## Surface energy, ionisation energy and electron affinity of films with (11-20) faces

Here we collect 11 films with (11-20) faces. For each, the surface energy, ionisation energy and electron affinity were calculated with PBEsol, using GPAW.

\begin{tabular}{lrrrrr}
\hline
crystal & crystal structure & film & surface energy (J/m²) & ionisation energy (eV) & electron affinity (eV) \\
\hline
Al2SbAs(11-20) & R3m & 4.2 Å & 0.559 & 5.4 & 3.785 \\
ZnTe(11-20) & wurtzite & 8.5 Å & 0.366 & 5.4 & 3.171 \\
Hg2AsI(11-20) & R3m & 9.0 Å & 0.111 & 5.2 & 3.883 \\
MgS2(11-20) & R-3m & 7.9 Å & 0.633 & 5.2 & 4.100 \\
Y2ScAlO6(11-20) & P-6m2 & 7.0 Å & 1.148 & 5.2 & 1.931 \\
Sn2PbSe3(11-20) & P-3m1 & 4.2 Å & 0.250 & 4.7 & 3.526 \\
Na2Li2TeSe(11-20) & R3m & 7.1 Å & 0.294 & 4.6 & 2.417 \\
Bi2TeSe(11-20) & R-3m & 4.7 Å & 0.398 & 4.5 & 4.250 \\
YInTeSe(11-20) & R3m & 6.3 Å & 0.593 & 4.4 & 3.271 \\
AuSbTe2(11-20) & R3m & 4.2 Å & 0.384 & 4.0 & 3.887 \\
NaLi5P2(11-20) & P3m1 & 6.5 Å & 0.687 & 3.4 & 2.494 \\
\hline
\end{tabular}

The electron affinity ranges from 1.931 eV for Y2ScAlO6(11-20) up to 4.250 eV for Bi2TeSe(11-20). In this table, the surface energy and the electron affinity show no clear relation to each other.